The table below lists the calculated band gap, bulk modulus and volume per atom of 17 crystals of three elements. All values were obtained with PBE+D3 in SIESTA.

| crystal | structure | band gap (eV) | bulk modulus (GPa) | volume per atom (Å³) |
|---|---|---|---|---|
| MgHgI4 | P-4m2 | 2.0 | 13.80 | 41.47 |
| K3LiBr4 | Pm-3m | 4.1 | 16.84 | 33.28 |
| KLi3Br4 | Pm-3m | 4.3 | 23.56 | 25.26 |
| Mg2PI | R3m | 1.2 | 27.33 | 30.13 |
| GaInSe2 | R3m | 0.2 | 30.17 | 27.73 |
| LiInTe2 | I-42d | 1.5 | 32.29 | 32.89 |
| Ca2AsCl | P3m1 | 2.0 | 36.00 | 29.76 |
| Ga2CdS4 | I-4 | 2.3 | 42.39 | 22.71 |
| Ga3SbAs2 | I-4m2 | 0.0 | 57.81 | 25.64 |
| MgHgS2 | R3m | 0.9 | 59.07 | 24.38 |
| Zn4TeSe3 | P-43m | 1.3 | 61.22 | 24.04 |
| Zn3CdSe4 | P3m1 | 1.0 | 62.74 | 24.61 |
| SiCO4 | C222_1 | 6.5 | 65.33 | 9.89 |
| CdHgS2 | P-4m2 | 0.4 | 69.20 | 25.06 |
| Ga4AsP3 | P-43m | 1.3 | 78.03 | 21.50 |
| B2PN | Cm | 0.0 | 186.46 | 9.80 |
| LaAlO3 | cubic perovskite | 3.5 | 191.06 | 10.96 |

The highest bulk modulus in the table belongs to LaAlO3, at 191.06 GPa, and the lowest to MgHgI4, at 13.80 GPa. When the crystals are compared pairwise, the one with the higher bulk modulus mostly has the smaller volume per atom.

Not every pair follows the rule. For CdHgS2 the bulk modulus is 69.20 GPa and for Ga2CdS4 it is 42.39 GPa, yet the volume per atom of CdHgS2 (25.06 Å³) is larger than that of Ga2CdS4 (22.71 Å³). The same kind of deviation is seen between LiInTe2 and KLi3Br4. The bulk modulus of LiInTe2 is higher than that of KLi3Br4 (32.29 GPa and 23.56 GPa), and yet the volume per atom of LiInTe2 is larger, at 32.89 Å³ against 25.26 Å³.